### Reading a table of crystals that contain gallium: effective hole mass and effective electron mass

Here 9 crystals that contain gallium are set out with their effective hole mass and effective electron mass. None of these figures is measured: each was computed with PBEsol in SIESTA 5.4.2. Before these calculations were made, each structure was relaxed using r2SCAN.

| crystal | hole mass (mₑ) | electron mass (mₑ) |
|---|---|---|
| Li4Al3GaO8 (P1) | 3.3 | 0.46 |
| Li4AlGa3O8 (P1) | 1.2 | 0.42 |
| Sc6GaInN8 (C2) | 0.5 | 0.42 |
| Al2Ga6AsP7 (P3m1) | 0.3 | 0.28 |
| AlGa3InN5 (Cm) | 0.6 | 0.26 |
| MgZnGa2In2O8 (Pm) | 1.9 | 0.22 |
| Ga2HgS4 (I-4) | 0.4 | 0.20 |
| AlGa2As3 (Cmc2_1) | 0.2 | 0.06 |
| Ga5As3P2 (Imm2) | 0.1 | 0.06 |

- The 3 crystals that contain arsenic have a mean effective electron mass of 0.13 mₑ, while the others average 0.33 mₑ.
- Crystals with a larger effective electron mass tend, on the whole, to have a larger effective hole mass as well.
- This does not hold for every pair. Although the effective electron mass of Sc6GaInN8 (0.42 mₑ) is larger than that of MgZnGa2In2O8 (0.22 mₑ), the effective hole mass of Sc6GaInN8 is smaller: 0.5 mₑ against 1.9 mₑ.